**Table of electron affinity, minimum direct gap and mean nearest-neighbour distance for films with (100) faces**

The table below contains 10 films with (100) faces, together with their electron affinity, minimum direct gap and mean nearest-neighbour distance as calculated in the unnamed code with r2SCAN.

```
crystal,crystal structure,film,electron affinity (eV),minimum direct gap (eV),mean nearest-neighbour distance (Å)
ThSO(100),P4/nmm,7.9 Å,2.588,2.597,2.483
LaBiTeO2(100),I4mm,8.1 Å,2.208,1.822,2.382
Bi2SO2(100),Pnnm,5.7 Å,3.913,1.780,2.280
Pb3O4(100),Pbam,6.8 Å,4.371,2.210,2.211
YScInN3(100),Imm2,10.0 Å,3.610,0.209,2.161
KLaHf2O6(100),I-42m,8.5 Å,1.977,4.179,2.121
Sc2O3(100),C2/m,16.9 Å,2.535,4.302,2.038
YNbO4(100),P2_1,10.2 Å,3.804,3.302,1.988
TiO2(100),Pbcn,4.5 Å,4.682,3.570,1.784
CaSO4(100),Cmcm,7.0 Å,1.336,6.542,1.621
```

The largest minimum direct gap in the table belongs to CaSO4(100), at 6.542 eV, and the smallest to YScInN3(100), at 0.209 eV. The minimum direct gap broadly runs against the mean nearest-neighbour distance: where the mean nearest-neighbour distance is larger, the minimum direct gap is mostly smaller. One exception concerns ThSO(100) and YScInN3(100). The mean nearest-neighbour distance is larger for ThSO(100) (2.483 Å) than for YScInN3(100) (2.161 Å), while the minimum direct gap of ThSO(100), at 2.597 eV, is larger than that of YScInN3(100), at 0.209 eV. Similarly, KLaHf2O6(100) and YNbO4(100) do not conform. The mean nearest-neighbour distance of KLaHf2O6(100), 2.121 Å, is larger than the 1.988 Å of YNbO4(100). Even so, the minimum direct gap of KLaHf2O6(100) (4.179 eV) is larger than that of YNbO4(100) (3.302 eV).